We report the mean nearest-neighbour distance and density of states near the Fermi level of 7 films that contain tungsten. Each value was calculated with r2SCAN+SOC, as implemented in the unnamed plane-wave code.

| crystal | crystal structure | film | mean nearest-neighbour distance (Å) | DOS within 0.2 eV of the Fermi level (states/eV per atom) |
|---|---|---|---|---|
| WB3(10-10) | R-3m | 4.5 Å | 1.79 | 0.3 |
| Zr2WSi2(100) | P4/mbm | 13.3 Å | 2.57 | 0.6 |
| W3Mo(010) | Cmmm | 4.5 Å | 2.59 | 0.9 |
| WGe2(101) | I4/mmm | 12.3 Å | 2.65 | 0.4 |
| Ta3WMo2(110) | P4/mmm | 9.0 Å | 2.73 | 0.8 |
| NbW(010) | Cmmm | 13.5 Å | 2.75 | 0.7 |
| Nb2W(001) | I4/mmm | 14.6 Å | 2.76 | 1.0 |

A larger mean nearest-neighbour distance is, in most cases, accompanied by a higher density of states near the Fermi level. NbW(010) departs from this trend. Its mean nearest-neighbour distance is larger than that of W3Mo(010) (2.75 Å against 2.59 Å), yet its density of states near the Fermi level is lower (0.7 states/eV per atom against 0.9 states/eV per atom). Of the crystals in the table, Nb2W(001) has the largest mean nearest-neighbour distance (2.76 Å) and WB3(10-10) the smallest mean nearest-neighbour distance (1.79 Å). NbW(010) and Nb2W(001) are close in mean nearest-neighbour distance (2.75 Å versus 2.76 Å) but differ clearly in density of states near the Fermi level (0.7 states/eV per atom versus 1.0 states/eV per atom).